We calculated the band gaps of 14 crystals that contain chlorine with PBE+D3, using CP2K. The values are collected below. All calculations start from structures relaxed with PBE+D3(BJ). Mean atomic masses come directly from the formulas, not from the calculations.

\begin{tabular}{lrrr}
\hline
crystal & structure & band gap (eV) & mean atomic mass (u) \\
\hline
Mg2Br3Cl & P2/m & 4.55 & 54 \\
CdBiClO2 & P2\_1/m & 2.92 & 78 \\
Ca3Ga2Cl2O5 & I4/mmm & 2.54 & 34 \\
InClO & Pmmn & 2.36 & 55 \\
CuCl2 & C2/m & 0.89 & 45 \\
Ag2PH2Cl & Pm & 0.85 & 47 \\
As4P3Cl3 & Pc & 0.71 & 50 \\
Rb5PCl2 & P4/mmm & 0.41 & 66 \\
Li2PH2Cl & Amm2 & 0.00 & 14 \\
SnSeICl & Cm & 0.00 & 90 \\
Ag2PH2Cl & Amm2 & 0.00 & 47 \\
ZnCuCl4 & P-4m2 & 0.00 & 45 \\
SnTeICl & Cm & 0.00 & 102 \\
Hg2PCl & R3m & 0.00 & 117 \\
\hline
\end{tabular}

The mean atomic mass and the band gap show no clear relation in this table. Averaged over the 3 crystals that contain oxygen, the band gap is 2.61 eV. For the rest it is 0.67 eV. PBE+D3 tends to give band gaps below the measured values.